Crystals that contain aluminium: calculated volume per atom and band gap

For 9 crystals that contain aluminium, the volume per atom and band gap listed here were calculated with r2SCAN+D3(BJ), using VASP. As for the mean atomic mass, it follows from the formula and involves no calculation.

<table>
<tr><th>crystal</th><th>mean atomic mass (u)</th><th>volume per atom (Å³)</th><th>band gap (eV)</th></tr>
<tr><td>AlIn2BiAs2 (Cm)</td><td>102.57</td><td>28.9</td><td>0.00</td></tr>
<tr><td>TaAlSe4 (P-6m2)</td><td>87.30</td><td>22.1</td><td>0.00</td></tr>
<tr><td>LaAlSe3 (cubic perovskite)</td><td>80.56</td><td>23.4</td><td>0.00</td></tr>
<tr><td>Al4Sb3As3P4 (R3m)</td><td>58.70</td><td>23.7</td><td>0.00</td></tr>
<tr><td>AlSe (P6_3mc)</td><td>52.98</td><td>24.9</td><td>1.49</td></tr>
<tr><td>InAlN2 (P4/mmm)</td><td>42.45</td><td>10.6</td><td>1.95</td></tr>
<tr><td>Al7InP8 (P-3m1)</td><td>34.47</td><td>16.4</td><td>0.00</td></tr>
<tr><td>Al2Ge4O11 (P-1)</td><td>30.62</td><td>13.4</td><td>2.89</td></tr>
<tr><td>AlB5N6 (P-62m)</td><td>13.76</td><td>9.5</td><td>4.45</td></tr>
</table>

Broadly, the mean atomic mass and the volume per atom move in the same direction: the higher the one, the larger the other, with some exceptions. An exception appears with TaAlSe4 and AlSe. Although TaAlSe4 has the higher mean atomic mass (87.30 u against 52.98 u), its volume per atom of 22.1 Å³ is smaller than the 24.9 Å³ of AlSe.